Calculated work function and density of states near the Fermi level of films that contain silver

This table contains work function and density of states near the Fermi level of 11 films that contain silver. The values come from PBE calculations run in CP2K.

| crystal | crystal structure | film | work function (eV) | DOS within 0.2 eV of the Fermi level (states/eV per atom) |
|---|---|---|---|---|
| Zr2Ag(001) | I4/mmm | 12.1 Å | 3.8 | 1.371 |
| AgPb(110) | CsCl type | 7.8 Å | 4.1 | 0.489 |
| Mg2ZnAg(110) | Heusler | 7.0 Å | 4.2 | 0.376 |
| Ni3Ag2Sn2(001) | C2/m | 10.2 Å | 4.2 | 0.695 |
| In2AgSn(110) | P4/mmm | 4.7 Å | 4.3 | 0.589 |
| Li2InAgO2(110) | – | 9 Å, Ag at the surface | 4.3 | 0.196 |
| InAg3(111) | Cu3Au type | 12.2 Å | 4.3 | 0.363 |
| Ag3Sn(100) | – | 7 Å, Ag at the surface | 4.4 | 0.328 |
| Al3CoNiAg(11-20) | P3m1 | 6.3 Å | 4.8 | 0.675 |
| TaAgW3(010) | Cm | 9.1 Å | 4.8 | 0.840 |
| AgIrRu2(110) | Pmmm | 6.7 Å | 5.1 | 1.424 |

The largest work function in the table belongs to AgIrRu2(110) (5.1 eV), the smallest to Zr2Ag(001) (3.8 eV). Sorting the entries by density of states near the Fermi level does not produce any clear trend in work function.